Calculated minimum direct gap, ionisation energy and electron affinity for films that contain aluminium

The table below lists minimum direct gap, ionisation energy and electron affinity for 9 films that contain aluminium, calculated with LDA in CP2K 2026.2. The crystal structures had been relaxed beforehand with a different method, PBEsol.

| crystal | crystal structure | film | minimum direct gap (eV) | ionisation energy (eV) | electron affinity (eV) |
|---|---|---|---|---|---|
| AlN(11-20) | wurtzite | 6.2 Å | 2.89 | 6.08 | 3.2 |
| ScAlCu2O4(010) | C2/m | 7.6 Å | 1.96 | 4.69 | 2.7 |
| YAl2N3(110) | Cmc2_1 | 5.0 Å | 1.78 | 3.76 | 2.0 |
| GaAlN2(100) | Pmn2_1 | 4.7 Å | 1.64 | 5.76 | 4.1 |
| AlAgO2(11-20) | R-3m | 4.3 Å | 1.45 | 5.56 | 4.1 |
| Sc3AlInN5(110) | I4mm | 8.9 Å | 0.81 | 4.20 | 3.4 |
| Al5As4P(100) | I-4 | 17.8 Å | 0.68 | 4.87 | 4.4 |
| Sc3AlN4(010) | C2/m | 7.7 Å | 0.52 | 3.76 | 3.3 |
| Al3In2As5(11-20) | R3m | 6.2 Å | 0.48 | 5.29 | 4.9 |

The data indicate that a smaller electron affinity is usually found alongside a larger minimum direct gap. An exception is found in GaAlN2(100) and Sc3AlN4(010): the minimum direct gap of GaAlN2(100) is larger (1.64 eV against 0.52 eV), but its electron affinity of 4.1 eV is larger than the 3.3 eV of Sc3AlN4(010). The largest minimum direct gap in the table is that of AlN(11-20), at 2.89 eV, and the smallest is that of Al3In2As5(11-20), at 0.48 eV.